Below are calculated values of defect formation energy and density of states near the Fermi level for 13 point defects in crystals that contain ruthenium. The calculations used r2SCAN in the unnamed code.

```
crystal      crystal structure                                                                         defect  defect formation energy (eV)  DOS within 0.4 eV of the Fermi level (states/eV per atom)
Ru6WMo                    Amm2  Ru-on-W antisite, −4.5% biaxial strain in the (11-20) plane, cell of 32 atoms                        -0.148                                                      0.813
RhRu11                    Amm2                                               H interstitial, cell of 37 atoms                         0.307                                                      0.767
ThRu2                 I4_1/amd     Ru-on-Th antisite, +1% biaxial strain in the (001) plane, cell of 24 atoms                         2.816                                                      1.124
TiTaRu2                 P4/mmm                                                   Ta vacancy, cell of 31 atoms                         0.949                                                      0.412
RuSi                 CsCl type                                                   Si vacancy, cell of 31 atoms                        -0.404                                                      0.239
Ba2RuPbO6                 I4/m                                      O vacancy (6-fold site), cell of 29 atoms                         2.044                                                      0.129
RuWN                    P4/nmm                                                   Ru vacancy, cell of 23 atoms                         1.625                                                      0.645
RuWN2                     P3m1                                      W vacancy (site 1 of 2), cell of 31 atoms                        -0.594                                                      0.529
Al3CuRu2                P4/mmm                                            Al-on-Cu antisite, cell of 24 atoms                         0.328                                                      0.314
Al6Co3NiRu2               Pmmm                                            Ni-on-Ru antisite, cell of 24 atoms                         0.165                                                      0.385
ThRu2B2                   Fddd                                               B interstitial, cell of 31 atoms                         1.573                                                      0.370
Ru                         fcc                                              Ru interstitial, cell of 37 atoms                         5.879                                                      0.948
NiPd2RuGe2               P-4m2                                                   Ni vacancy, cell of 23 atoms                         0.244                                                      0.524
```

In this set, the density of states near the Fermi level does not follow the defect formation energy in any clear way. The density of states near the Fermi level is highest for the Ru-on-Th antisite in ThRu2, with 1.124 states/eV per atom. It is lowest for the O vacancy in Ba2RuPbO6, with 0.129 states/eV per atom. Only neutral defects are considered. Their energies assume exchange of atoms with the pure elements.